Crystals that contain vanadium: calculated volume per atom and density

For 10 crystals that contain vanadium I computed the volume per atom and density with PBE. The calculations were carried out in VASP, and the table summarizes the results. The mean atomic mass column requires no calculation, as it is determined by the formula of each crystal.

```
crystal    structure  volume per atom (Å³)  mean atomic mass (u)  density (g/cm³)
VMnN2           R-3m                  8.73                    33             6.37
VC           WC type                  9.29                    31             5.63
VMoN2          P-6m2                  9.40                    44             7.72
NbVN2          P-6m2                  9.72                    43             7.34
HfVN2          P-6m2                 10.20                    64            10.48
Ta3VMo2C6         Pm                 10.65                    71            11.14
VSi2          P6_422                 12.77                    36             4.64
VW3Si4Ge4       Imm2                 14.38                    84             9.68
HfVSiGe         Pmm2                 16.04                    83             8.54
V4SeS7           R3m                 18.06                    42             3.89
```

Crystals with a higher density tend to have a higher mean atomic mass as well, although the trend is not strict. An exception is VMnN2: its density of 6.37 g/cm³ is higher than that of V4SeS7 (3.89 g/cm³), but its mean atomic mass is lower, 33 u compared with 42 u. Although its atoms are heavier, V4SeS7 is the less dense of the two. The reason is that they take up more room, with a volume per atom of 18.06 Å³ against 8.73 Å³ for VMnN2. A further exception is found for HfVN2 and HfVSiGe: HfVN2 has the higher density (10.48 g/cm³ against 8.54 g/cm³), yet its mean atomic mass of 64 u is lower than the 83 u of HfVSiGe. Despite its heavier atoms, HfVSiGe has the lower density, because its atoms take up more room than those of HfVN2 (16.04 Å³ against 10.20 Å³ per atom). The calculated density is lowest for V4SeS7, with 3.89 g/cm³, and highest for Ta3VMo2C6, with 11.14 g/cm³.